This covers 7 point defects in crystals that contain molybdenum. The density of states near the Fermi level, change in volume per atom and distance to the site's neighbours in the table were all obtained from PBEsol calculations in VASP.

```
crystal	crystal structure	defect	DOS within 0.4 eV of the Fermi level (states/eV per atom)	change in volume (%)	mean distance to neighbours (Å)
TiMoN	P3m1	C-doped, cell of 27 atoms	0.41	0.32	2.088
WMoN2	Pmc2_1	25% Ta	0.41	0.61	2.178
NiMo	P4/mmm	6.25% W, +1.6% biaxial strain in the (001) plane	1.02	-0.04	2.631
WMo2	CdI2 type	16.7% Nb, +1.2% biaxial strain in the (0001) plane	0.55	0.27	2.747
WMo	Cmmm	25% Nb	0.49	1.34	2.735
MoB2	P6/mmm	5.56% Nb	0.47	0.33	2.406
WMoSb2P2	Cm	12.5% Te	0.31	0.26	2.709
```

Of all the crystals listed, WMo with 25% Nb has the largest change in volume per atom and NiMo with 6.25% W the smallest change in volume per atom: 1.34 % and −0.04 %, respectively. I don't see any clear relation between the density of states near the Fermi level and the change in volume per atom in this table. The 4 crystals that contain tungsten have a mean change in volume per atom of 0.62 %. The rest come to 0.20 %.